## Calculated density of states near the Fermi level and work function for films that contain phosphorus

For 16 films that contain phosphorus, density of states near the Fermi level and work function were computed at the PBE level with VASP, as listed below. Before the calculations, each structure was relaxed using PBEsol.

```
crystal,crystal structure,film,DOS within 0.2 eV of the Fermi level (states/eV per atom),work function (eV)
MoP(11-20),WC type,9.6 Å,0.894,4.523
BaRu2P2(101),I4/mmm,7.6 Å,0.766,4.247
Al5As3P2(11-20),–,"9 Å, P at the surface",0.281,5.173
CeIr2P2(100),P4/nmm,4.1 Å,1.296,4.252
TaNbAsP(010),Imm2,10.2 Å,0.563,4.593
MoP4(001),C2/c,8.1 Å,0.370,4.788
CoP(100),Pnma,10.0 Å,0.577,5.106
AlInP2(110),–,"8 Å, Al at the surface",0.288,5.036
VP(10-10),NiAs type,5.3 Å,0.971,4.861
MnP(100),–,"8 Å, P at the surface",0.798,4.815
Ru3SbP2(100),–,"8 Å, Sb at the surface",0.747,4.319
MoP2(100),C2/m,11.1 Å,0.378,4.580
Ca2SiGeB2P2(100),–,"8 Å, Si at the surface",0.255,3.731
ScCu2PS2(100),I4/mmm,7.3 Å,0.747,5.791
WP2(100),C2/m,14.8 Å,0.419,4.584
Ni5P8Se2(001),–,"14 Å, Se at the surface",0.348,4.751
```

The density of states near the Fermi level ranges from 0.255 states/eV per atom for Ca2SiGeB2P2(100) to 1.296 states/eV per atom for CeIr2P2(100). The density of states near the Fermi level and the work function do not follow each other in any clear way here.